**Crystals of space group P31m that contain phosphorus: calculated lattice parameter a and bulk modulus**

The table below gives lattice parameter a and bulk modulus for 12 crystals of space group P31m that contain phosphorus. All values were obtained from MACE-MPA-0 calculations carried out in MACE 0.3.16.

| crystal | a (Å) | bulk modulus (GPa) |
|---|---|---|
| Eu3Zn6As5P | 7.29 | 60.73 |
| Ga6Sb3As2P | 7.27 | 55.86 |
| Al6Sb3AsP2 | 7.15 | 68.30 |
| Eu3Zn6AsP5 | 7.11 | 64.59 |
| Al3GaIn2P6 | 6.94 | 83.82 |
| Al3Ga2InP6 | 6.85 | 85.88 |
| YSc3Ga3In2P9 | 6.52 | 89.91 |
| Ga6P5N | 6.52 | 74.66 |
| Mg3Si2GeP3N3 | 6.13 | 98.47 |
| Al3B3Sb2PN3 | 5.76 | 92.24 |
| Al3B3SbP2N3 | 5.65 | 100.52 |
| Al2GaB3P3N3 | 5.55 | 117.98 |

The lattice parameter a ranges from 5.55 Å for Al2GaB3P3N3 to 7.29 Å for Eu3Zn6As5P. In general, the bulk modulus is lower where the lattice parameter a is larger, with some exceptions.

Al3Ga2InP6 runs against this trend. Its lattice parameter a is larger than that of Ga6P5N (6.85 Å against 6.52 Å), yet its bulk modulus is higher (85.88 GPa against 74.66 GPa). Averaged over the 3 crystals that contain boron, the lattice parameter a is 5.65 Å. For the remaining crystals, the average is 6.86 Å.

It should be kept in mind that these calculations do not establish whether every crystal listed can be made. Some exist only on paper.